For 21 crystals of two elements, the table reports the bulk moduli, computed at the LDA level in the unnamed code. The column of mean atomic mass is computed from composition, not from the calculations.

| crystal | structure | mean atomic mass (u) | bulk modulus (GPa) |
|---|---|---|---|
| NaBr | rock salt | 51.45 | 26 |
| CrCl2 | Pnnm | 40.97 | 43 |
| SmBi | rock salt | 179.67 | 46 |
| SnSb | Pm-3m | 120.23 | 64 |
| LaC2 | I4/mmm | 54.31 | 105 |
| ZrH2 | I4/mmm | 31.08 | 144 |
| SmRh2 | Fd-3m | 118.73 | 167 |
| Cu3Pd | Pm-3m | 74.26 | 199 |
| HfRu | CsCl type | 139.78 | 226 |
| FeTi | CsCl type | 51.86 | 226 |
| Ti2N | P4_2/mnm | 36.58 | 233 |
| ZrOs | Pm-3m | 140.73 | 236 |
| GeO2 | rutile | 34.88 | 245 |
| IrGa | Pm-3m | 130.97 | 259 |
| Nb2N | P-3m1 | 66.61 | 259 |
| ZrB2 | AlB2 type | 37.61 | 261 |
| Pt3Ga | I4/mcm | 163.74 | 262 |
| HfCo7 | P4/mmm | 73.88 | 264 |
| ScIr3 | Pm-3m | 155.40 | 289 |
| MoRu | P-6m2 | 98.51 | 318 |
| BC5 | I-4m2 | 11.81 | 407 |

Values of the bulk modulus lie between 26 GPa, for NaBr, and 407 GPa, for BC5. Within the present data, the mean atomic mass gives little indication of the bulk modulus. Although their mean atomic mass is almost equal, 51.45 u for NaBr and 51.86 u for FeTi, the bulk modulus differs markedly: 26 GPa against 226 GPa.